This table contains density and mean nearest-neighbour distance of 16 crystals that contain tellurium. The values come from r2SCAN calculations run in VASP 6.6.1. The column for mean atomic mass is computed from the formula alone.

```
crystal          structure  mean atomic mass (u)  density (g/cm³)  mean nearest-neighbour distance (Å)
MoTe3O12              Pmmm                 41.92              5.2                               1.8793
Mg5TeSeS3               Cm                 42.43              3.5                               2.5700
K2Ga2TeSO2            Pmm2                 51.16              3.7                               2.2354
NaSc2AgTeSe3          Pmmm                 73.16              5.3                               2.8092
Sn5Te2S3            I4/mmm                 94.49              5.7                               2.8866
Cs2TeBr6             Fm-3m                 96.98              4.3                               2.9861
AsTe           zinc blende                101.26              4.7                               2.8517
Sn3TeSe2              P2/m                106.95              6.1                               3.0419
GaInTe2             P4/mmm                109.94              6.5                               3.0333
Cs3KTi2Ag4Te8         Amm2                110.32              5.1                               2.9525
Sn2Sb2Te4Se             Cm                118.92              5.9                               2.8653
SnTe2                Fd-3m                124.64              6.1                               2.9677
Cd2HgTe2Se            P3m1                126.60              6.3                               2.7501
CdPb3Te2S2            R-3m                131.67              7.6                               3.0099
GaBiTe3               C2/m                132.30              7.1                               2.8725
BiSbTe3               Immm                142.71              7.2                               3.0892
```

The density ranges from 3.5 g/cm³ for Mg5TeSeS3 to 7.6 g/cm³ for CdPb3Te2S2. A higher mean atomic mass mostly goes with a higher density in this table. Cs2TeBr6 and MoTe3O12 do not follow this tendency. Cs2TeBr6 has the higher mean atomic mass (96.98 u against 41.92 u), but its density is lower (4.3 g/cm³ against 5.2 g/cm³). Although its atoms are heavier, Cs2TeBr6 is less dense than MoTe3O12. This is because its atoms take up more room, 37.585 Å³ per atom against 13.298 Å³, and the difference in volume outweighs the difference in mass. MoTe3O12 and Mg5TeSeS3 have nearly the same mean atomic mass (41.92 u and 42.43 u) but clearly different densities (5.2 g/cm³ and 3.5 g/cm³).